Crystals that contain nickel compared by density, mean nearest-neighbour distance and formation energy

The table below lists the density, mean nearest-neighbour distance and formation energy of 20 crystals that contain nickel, calculated with r2SCAN in the unnamed plane-wave code. The column for the mean atomic mass is taken from the formula rather than from the calculations.

```
crystal,structure,density (g/cm³),mean atomic mass (u),mean nearest-neighbour distance (Å),formation energy (eV/atom)
NiSiC,half-Heusler,5.197,32.9,2.172,0.8869
NbNiO4,P2/c,5.809,35.9,1.888,-2.0686
TiNiSi4,R-3m,4.147,36.5,2.354,-0.3451
CaNiCl3,cubic perovskite,3.351,41.0,2.527,-1.4100
Ni3PdSi8,Pm-3m,5.087,42.3,2.361,-0.2810
CaNi2P2,I4/mmm,5.175,43.9,2.411,-0.9275
Al5NiCu4,Cm,5.528,44.8,2.428,-0.3309
Ni3PdSi4,Pmc2_1,6.481,49.4,2.295,-0.4614
CoNiIrRuSi8,P2/m,6.367,53.0,2.329,-0.4065
Fe4Co3Ni,I4/mmm,8.312,57.4,2.454,-0.1610
AlNi4Ge3,Im-3m,8.127,60.0,2.515,-0.1380
InNi4Ge3,Im-3m,8.868,70.9,2.584,0.0382
NiRu3SiGe,Pmn2_1,9.961,77.1,2.417,-0.2402
TaVNi4,Pmmn,10.667,77.8,2.476,-0.2492
InNiCuAg,P4/mmm,9.656,86.2,2.681,0.0454
In4Ni5Cu2Ag2Pd3,Cm,10.071,88.4,2.633,-0.1162
Hf3CoNiSi3,Cmc2_1,10.198,92.2,2.434,-0.8580
NiRu5,P-6m2,11.922,94.0,2.588,0.0612
In8Ni3Ag,P422,8.581,100.2,2.705,-0.0952
In3Ni,P6_3/mmc,7.112,100.8,2.595,0.0669
```

The mean nearest-neighbour distance ranges from 1.888 Å for NbNiO4 up to 2.705 Å for In8Ni3Ag. The mean nearest-neighbour distance mostly rises along with the mean atomic mass.

NiRu3SiGe does not fit this tendency. Its mean atomic mass is higher than that of CaNiCl3 (77.1 u against 41.0 u), yet its mean nearest-neighbour distance is smaller (2.417 Å against 2.527 Å). Likewise, Hf3CoNiSi3 does not follow the pattern relative to InNi4Ge3. Its mean atomic mass is higher (92.2 u, compared with 70.9 u for InNi4Ge3), and yet its mean nearest-neighbour distance of 2.434 Å is smaller than the value of 2.584 Å for InNi4Ge3. NbNiO4 and TiNiSi4 have nearly the same mean atomic mass (35.9 u and 36.5 u) but clearly different mean nearest-neighbour distances (1.888 Å and 2.354 Å).